We run w2dynamics 1.1.5 on the bands of Quantum ESPRESSO 7.5 with PBEsol+DMFT on 7 crystals that contain gold and report their calculated maximum instantaneous d-shell moment, Sommerfeld coefficient, quasiparticle mass enhancement and maximum lasting d-shell moment in the table. Before these calculations, we relax the crystal structures with r2SCAN. The calculations assume a paramagnet at 600 K.

| crystal | structure | max. instantaneous moment of a d shell (μB) | Sommerfeld coefficient γ (mJ/(K²·mol of atoms)) | mass enhancement | max. lasting moment of a d shell (μB) |
|---|---|---|---|---|---|
| InAu4Pd7 | P-43m | 0.656 | 1.1 | 1.05 | 0.04 |
| AuPd | Fd-3m | 0.642 | 1.2 | 1.07 | 0.04 |
| NiAuSnSb | P3m1 | 0.952 | 1.1 | 1.11 | 0.05 |
| InNiAuSn | P3m1 | 0.959 | 1.4 | 1.13 | 0.06 |
| AuPd2 | fluorite | 0.692 | 3.9 | 1.17 | 0.11 |
| AuPd3 | Cmmm | 0.698 | 4.7 | 1.21 | 0.12 |
| InNi2Au | P4/mmm | 0.976 | 0.9 | 1.47 | 0.09 |

A larger quasiparticle mass enhancement tends to go with a larger maximum instantaneous d-shell moment in this set. AuPd2 and NiAuSnSb run against this tendency: AuPd2 has the larger quasiparticle mass enhancement of the two (1.17 against 1.11), yet its maximum instantaneous d-shell moment, 0.692 μB, is smaller than that of NiAuSnSb, 0.952 μB. Another exception involves AuPd3 and InNiAuSn. Although the quasiparticle mass enhancement of AuPd3 is larger (1.21 against 1.13), the maximum instantaneous d-shell moment of AuPd3 is smaller than that of InNiAuSn (0.698 μB against 0.959 μB).